Computed mean nearest-neighbour distance, work function and density of states near the Fermi level of films that contain platinum

Using PBEsol in the unnamed code, we computed the mean nearest-neighbour distance, work function and density of states near the Fermi level of 10 films that contain platinum. The table summarizes these results.

```
crystal        crystal structure                     film  mean nearest-neighbour distance (Å)  work function (eV)  DOS within 0.2 eV of the Fermi level (states/eV per atom)
PdPt2(110)                I4/mmm                    5.9 Å                                 2.71               5.569                                                       1.98
CoPt3(111)                     –  11 Å, Co at the surface                                 2.66               5.501                                                       1.46
PdPtGe2(100)              Pmn2_1                    3.7 Å                                 2.51               4.929                                                       0.39
Ni3PtSi4(001)                  –   9 Å, Pt at the surface                                 2.34               4.925                                                       0.32
CoPtSi2(010)              Pmc2_1                   11.8 Å                                 2.28               4.795                                                       0.31
Cu4Pt(001)                  Immm                   13.0 Å                                 2.50               4.443                                                       0.41
PaPt3(0001)             P6_3/mmc                   10.1 Å                                 2.83               4.403                                                       0.69
Ta8Pt(100)                I4/mmm                   14.4 Å                                 2.78               4.089                                                       0.92
YGaPt2(10-10)                  –  11 Å, Pt at the surface                                 2.63               3.762                                                       0.48
CaGaPt(010)                 Pnma                    8.8 Å                                 2.65               3.617                                                       0.56
```

A larger mean nearest-neighbour distance usually goes with a higher density of states near the Fermi level in this set. PaPt3(0001) and PdPt2(110) run against this trend. PaPt3(0001) has the larger mean nearest-neighbour distance (2.83 Å against 2.71 Å). Yet its density of states near the Fermi level is lower (0.69 states/eV per atom against 1.98 states/eV per atom). At 2.83 Å, PaPt3(0001) shows the largest mean nearest-neighbour distance of the set. CoPtSi2(010) shows the smallest, with 2.28 Å.